Entries: 12 crystals of space group R3m. For each, elastic constant C11, transverse speed of sound and longitudinal speed of sound as calculated with MACE-MPA-0+D3(BJ) (MACE).

```
crystal	C11 (GPa)	transverse speed of sound (km/s)	longitudinal speed of sound (km/s)
Al2AsP	156	3.5	6.9
Mg2Zn5O7	210	3.0	6.3
ScZn3InO6	214	2.9	6.1
Al2GaIn4P7	136	2.9	5.6
ZrGe2SnO6	212	2.8	5.5
MgZn2CdO4	171	2.5	5.5
In2AsP	105	2.2	4.3
Zn2Be3Cd2Te7	84	1.9	3.8
Li4Ga3InSe8	62	1.8	3.6
LiBrO3	56	1.7	3.5
Ga2In2Bi3As	72	1.5	3.1
HgZnTe2	70	1.5	3.1
```

Where the longitudinal speed of sound is higher, the elastic constant C11 is mostly higher too. Exception: Al2AsP has the higher longitudinal speed of sound (6.9 km/s vs 5.5 km/s for ZrGe2SnO6), but its elastic constant C11 is lower (156 GPa vs 212 GPa).

Li4Ga3InSe8 and Ga2In2Bi3As also go against the trend: Li4Ga3InSe8 has the higher longitudinal speed of sound (3.6 km/s vs. 3.1 km/s), but its elastic constant C11 is lower (62 GPa vs. 72 GPa). Pair Al2GaIn4P7/ZrGe2SnO6. Longitudinal speed of sound: 5.6 km/s/5.5 km/s, nearly equal. Elastic constant C11: 136 GPa/212 GPa, clearly apart.